Here are 8 crystals that contain iron with their density and maximum atomic spin moment, all calculated with PBEsol in VASP.

| crystal | structure | density (g/cm³) | max. spin moment of an atom (μB) |
|---|---|---|---|
| Mn3Fe3GeSn | P3m1 | 8.824 | 1.8 |
| AlFe3O6 | R3 | 5.132 | 3.7 |
| FeRu | Cmmm | 10.351 | 2.5 |
| Fe2Co3Ni3 | P-4m2 | 9.135 | 2.7 |
| Ba2TaFeO6 | P4/mmm | 7.688 | 3.3 |
| ZnFe2S4 | spinel | 4.692 | 0.9 |
| Mn2FeNi12Pt | Pmmm | 10.049 | 3.2 |
| TaFePb2O6 | Fm-3m | 9.776 | 4.0 |

In this table, the density does not follow the maximum atomic spin moment in any clear way. Averaged over the crystals that contain oxygen, 3 in all, the maximum atomic spin moment is 3.7 μB. For the rest it is 2.2 μB. Of all the crystals here, TaFePb2O6 comes out with the largest maximum atomic spin moment (4.0 μB), while ZnFe2S4 has the smallest (0.9 μB).